Worked example: lattice parameter a and density of crystals of space group P-42m that contain antimony

The table holds calculated lattice parameter a and density for 17 crystals of space group P-42m that contain antimony. The method was PBEsol, and the program was VASP. The mean atomic mass needs no calculation of the crystal. The formula is enough.

| crystal | mean atomic mass (u) | a (Å) | density (g/cm³) |
|---|---|---|---|
| CdHg5Sb4 | 160 | 6.7527 | 8.65 |
| Mg3Cd3Sb4 | 90 | 6.6998 | 5.07 |
| Ga2Au4Sn4BiSb | 144 | 6.6010 | 10.02 |
| Mg5CdSb4 | 72 | 6.5981 | 4.12 |
| AlGaIn2Sb4 | 102 | 6.3207 | 5.33 |
| In4Sb2AsP | 101 | 6.2467 | 5.49 |
| AlGa2InSb4 | 96 | 6.2209 | 5.28 |
| Be5CdSb4 | 64 | 6.0917 | 5.20 |
| Mg2CdCu3Sb4 | 84 | 6.0718 | 5.78 |
| Al4Sb2AsP | 57 | 5.8643 | 3.76 |
| Al4SbAs2P | 51 | 5.7504 | 3.59 |
| Ga4SbAs2P | 73 | 5.7237 | 5.16 |
| Ga4SbAsP2 | 67 | 5.6571 | 4.92 |
| B4SbAs2P | 43 | 4.8351 | 5.10 |
| Al4SbAsN2 | 42 | 4.7748 | 4.15 |
| AlGa2SbN4 | 43 | 4.6904 | 5.59 |
| Al2GaSbN4 | 38 | 4.6272 | 5.01 |

CdHg5Sb4 has the largest lattice parameter a in the table, 6.7527 Å. The smallest lattice parameter a belongs to Al2GaSbN4, with 4.6272 Å. The mean atomic mass and the lattice parameter a mostly rise together. A crystal with a higher mean atomic mass usually has a larger lattice parameter a. Not every pair follows the trend. Take AlGaIn2Sb4 and Mg3Cd3Sb4, with a mean atomic mass of 102 u and 90 u. The lattice parameter a values are 6.3207 Å and 6.6998 Å. So the lattice parameter a of AlGaIn2Sb4 is smaller, against the trend. Split the table in two. The 3 crystals that contain nitrogen have a mean lattice parameter a of 4.6975 Å. The rest have 6.1024 Å.